## Calculated densities of states near the Fermi level for crystals that contain copper

The table lists the densities of states near the Fermi level of 13 crystals that contain copper, calculated with r2SCAN in VASP. The mean atomic mass was not a result of the calculations. It followed directly from the formula.

```
crystal             DOS within 0.2 eV of the Fermi level (states/eV per atom)  mean atomic mass (u)
Ce2CuO4 (I4/mmm)                                                          0.5                 58.25
In3Ni2Cu (Cmmm)                                                           0.4                 87.57
CuTe (zinc blende)                                                        0.7                 95.57
Cu2Ag3 (P4/nmm)                                                           0.3                 90.14
CuW (R-3m)                                                                0.6                123.69
Ti2CuRu (P4/mmm)                                                          0.9                 65.09
Cu3Ag3Sn2 (R3m)                                                           0.2                 93.96
Y3ScCu4 (Im-3m)                                                           0.6                 70.73
CaCu2Sn2 (I4/mmm)                                                         0.3                 80.92
Cu2Se (Cmcm)                                                              0.0                 68.69
Mg2CuGeO4 (Cm)                                                            0.3                 31.10
BeCu3Te4 (P-43m)                                                          0.6                 88.76
BaCu2As2 (I4/mmm)                                                         0.5                 82.85
```

The density of states near the Fermi level showed no clear dependence on mean atomic mass across the table. Ti2CuRu had the highest density of states near the Fermi level in the table (0.9 states/eV per atom), and Cu2Se had the lowest density of states near the Fermi level (0.0 states/eV per atom).